We calculated maximum zone-centre phonon frequency without LO shift, formation energy and minimum optical phonon frequency for 7 crystals that contain oxygen with MACE-MPA-0, using MACE. The table gives the results.

```
crystal             max. phonon at Γ, no LO shift (cm⁻¹)  formation energy (eV/atom)  min. optical phonon at Γ (cm⁻¹)
LaYH6O6 (P-6)                                     3685.9                       −2.10                              101
NbAlO4 (Pmn2_1)                                    988.1                       −2.77                               59
Zr2Hf3O10 (I4/mmm)                                 691.5                       −3.58                               54
Ta2PbO6 (R3)                                       879.3                       −2.72                              −33
In2CO3 (P6_3/mcm)                                 1182.1                       −1.10                             −126
CaRu2SnO6 (R32)                                    542.0                       −1.48                             −176
TiIr2RuO8 (Pmmm)                                   673.8                       −1.49                             −204
```

LaYH6O6 has the highest minimum optical phonon frequency in the table, 101 cm⁻¹. The lowest minimum optical phonon frequency, −204 cm⁻¹, belongs to TiIr2RuO8. Where the maximum zone-centre phonon frequency without LO shift is higher, the minimum optical phonon frequency is mostly higher as well. Against this tendency, In2CO3 has a higher maximum zone-centre phonon frequency without LO shift than Zr2Hf3O10 (1182.1 cm⁻¹ against 691.5 cm⁻¹) and still a lower minimum optical phonon frequency (−126 cm⁻¹ against 54 cm⁻¹). Negative frequencies in the table denote imaginary modes, so the structure is not stable in this form.